## Calculated lattice parameter a, band gap and density of crystals of space group I-42m that contain nitrogen

Below are 11 crystals of space group I-42m that contain nitrogen with their lattice parameter a, band gap and density. Every value comes from a PBEsol calculation in the unnamed plane-wave code.

| crystal | a (Å) | band gap (eV) | density (g/cm³) |
|---|---|---|---|
| AlFe6AsN2 | 5.126 | 0.000 | 7.7 |
| HfZnGa2N4 | 4.563 | 2.171 | 7.4 |
| AlFe6PN2 | 5.075 | 0.000 | 7.2 |
| In4CN2O | 4.990 | 0.000 | 6.7 |
| ZnGa2SnN4 | 4.603 | 0.682 | 6.4 |
| ZnGa2GeN4 | 4.519 | 1.629 | 6.1 |
| Ga4CN2O | 4.522 | 1.556 | 5.9 |
| ZnGa2SiN4 | 4.466 | 2.503 | 5.6 |
| MgGa2SiN4 | 4.545 | 2.754 | 4.7 |
| BeAl2SiN4 | 4.222 | 3.280 | 3.2 |
| Al4CN2O | 4.397 | 1.869 | 3.1 |

As a rule, though not without exceptions, a larger lattice parameter a goes with a higher density in this table. In4CN2O and HfZnGa2N4 go against the tendency. With 4.990 Å against 4.563 Å, the lattice parameter a of In4CN2O is larger, while its density, 6.7 g/cm³, is lower than that of HfZnGa2N4, 7.4 g/cm³.